Electron affinity, minimum direct gap and energy above the bulk of sheets that contain phosphorus from calculation

The table below gives the electron affinity, minimum direct gap and energy above the bulk for 11 sheets that contain phosphorus. All values were obtained from rev-vdW-DF2 calculations carried out in Quantum ESPRESSO.

```
crystal	form	electron affinity (eV)	minimum direct gap (eV)	energy above the bulk (J/m²)
SnPHO3	2 layers	2.53	3.97	0.311
CdSnP2S6	2 layers	4.27	1.71	0.270
SnPS3	single layer	4.28	1.85	0.249
PbPTe3	single layer	4.28	1.08	0.252
GeSnPI	single layer	4.32	1.11	0.292
GeP	2 layers	4.40	1.05	0.434
AlPN2	2 layers	4.42	1.93	0.289
PtSnP2Se6	single layer	4.62	1.00	0.245
CdPTe3	2 layers	4.74	0.59	0.295
CoPS3	2 layers	4.99	0.34	-0.079
Ti2Tl2AsPSe10	2 layers	5.02	0.94	0.290
```

The electron affinity ranges from 2.53 eV for SnPHO3 to 5.02 eV for Ti2Tl2AsPSe10. In general, the electron affinity decreases as the minimum direct gap increases, so that a larger minimum direct gap mostly goes with a smaller electron affinity. This trend is not without exceptions. AlPN2 has a larger minimum direct gap than PbPTe3 (1.93 eV against 1.08 eV), yet its electron affinity is larger (4.42 eV against 4.28 eV). Separating the 5 crystals that contain tin from the rest gives mean values of the electron affinity of 4.00 eV and 4.64 eV, respectively.